Calculated density of states near the Fermi level and Poisson's ratio of crystals that contain titanium

Here we compare 12 crystals that contain titanium by their density of states near the Fermi level and Poisson's ratio. The values are not measured but calculated, with PBEsol in the unnamed plane-wave code.

| crystal | structure | DOS within 0.2 eV of the Fermi level (states/eV per atom) | Poisson's ratio |
|---|---|---|---|
| TiIrSi2 | Pmmm | 0.541 | 0.42 |
| Ti3Co4Ag | R-3m | 0.804 | 0.39 |
| Ti3Cu2Mo | P4/mmm | 1.163 | 0.37 |
| TiPd7 | Fm-3m | 1.108 | 0.34 |
| Ti2CoNi2Si4 | P3m1 | 0.319 | 0.32 |
| TiNbSi | P-62m | 0.827 | 0.28 |
| Ti2MoCN2 | I4mm | 0.421 | 0.27 |
| Ti3Al2RuN2 | P3m1 | 0.602 | 0.25 |
| Ti2TaSi2 | P4/mbm | 0.435 | 0.22 |
| ZrTiSi2Ge2 | F222 | 0.358 | 0.20 |
| Hf2TiNbC4 | C2/m | 0.235 | 0.20 |
| TiTa2Si6 | C222 | 0.240 | 0.19 |

Crystals with a higher density of states near the Fermi level mostly have a higher Poisson's ratio as well. Compare TiPd7 with TiIrSi2. The density of states near the Fermi level of TiPd7 is 1.108 states/eV per atom, that of TiIrSi2 0.541 states/eV per atom, and yet the Poisson's ratio of TiPd7 (0.34) is lower than that of TiIrSi2 (0.42). No crystal in the table exceeds Ti3Cu2Mo in density of states near the Fermi level, which reaches 1.163 states/eV per atom there, and none falls below Hf2TiNbC4, at 0.235 states/eV per atom.